### Table of ionisation energy, electron affinity and band gap for films that contain silicon

Using LDA as implemented in CP2K 2026.2, the ionisation energy, electron affinity and band gap were computed for 7 films that contain silicon. The table summarizes these values. The atomic positions and cell shapes were optimized in advance with another method, r2SCAN.

```
crystal         crystal structure              film  ionisation energy (eV)  electron affinity (eV)  band gap (eV)
Si5C(100)                   I-4m2   5.4 Å, H-capped                     4.1                     3.7           0.43
CdSiSbN(11-20)               P3m1             3.9 Å                     5.1                     3.5           1.68
SiSn(100)                    Imm2   6.3 Å, H-capped                     4.7                     3.3           1.42
SiGe(110)                    Imm2  10.3 Å, H-capped                     4.3                     3.5           0.76
SiGe2(100)                   Imma   4.0 Å, H-capped                     4.8                     2.6           2.13
ZnSiP2(110)                 I-42d             7.6 Å                     5.7                     4.8           0.94
ZrSiC2(10-10)              P6_3mc            14.2 Å                     3.5                     3.3           0.25
```

- As a rule, though not without exceptions, the crystals whose ionisation energy is higher are also those whose band gap is larger.
- A case that does not fit is that of ZnSiP2(110) and SiGe2(100). The ionisation energy is 5.7 eV for ZnSiP2(110) and 4.8 eV for SiGe2(100), and the band gap is 0.94 eV and 2.13 eV, so the crystal with the higher ionisation energy here has the smaller band gap.
- In this set, ZnSiP2(110) stands at the top in ionisation energy, with 5.7 eV, and ZrSiC2(10-10) at the bottom, with 3.5 eV.